### Calculated electron affinity and ionisation energy for sheets that contain selenium

The values in the table are computed ones: the electron affinity and ionisation energy of 7 sheets that contain selenium, from PBE runs in CP2K. We did not relax the structures with the same method. They had been relaxed with r2SCAN+D3(BJ) before these calculations.

```
crystal             form  electron affinity (eV)  ionisation energy (eV)
WSeS            3 layers                    3.79                   4.977
W2TeSe3         2 layers                    3.84                   5.055
WMoSe2S2        2 layers                    3.89                   5.192
Hf3Se5S         2 layers                    5.07                   5.837
HfSeS       single layer                    5.14                   6.080
Zr2HfSe6        2 layers                    5.18                   5.697
Hf3SnSe2S6  single layer                    6.31                   6.332
```

In the ionisation energy column the two ends are Hf3SnSe2S6 and WSeS: Hf3SnSe2S6 has the highest ionisation energy with 6.332 eV, and WSeS the lowest ionisation energy with 4.977 eV. The electron affinity and the ionisation energy broadly move together here. Where the electron affinity is larger, the ionisation energy is mostly higher too. Compare Zr2HfSe6 with Hf3Se5S. Although Zr2HfSe6 has a larger electron affinity (5.18 eV versus 5.07 eV), its ionisation energy is lower (5.697 eV versus 5.837 eV). For the 3 crystals that contain tungsten, the ionisation energy averages 5.075 eV, compared with 5.986 eV for all the others.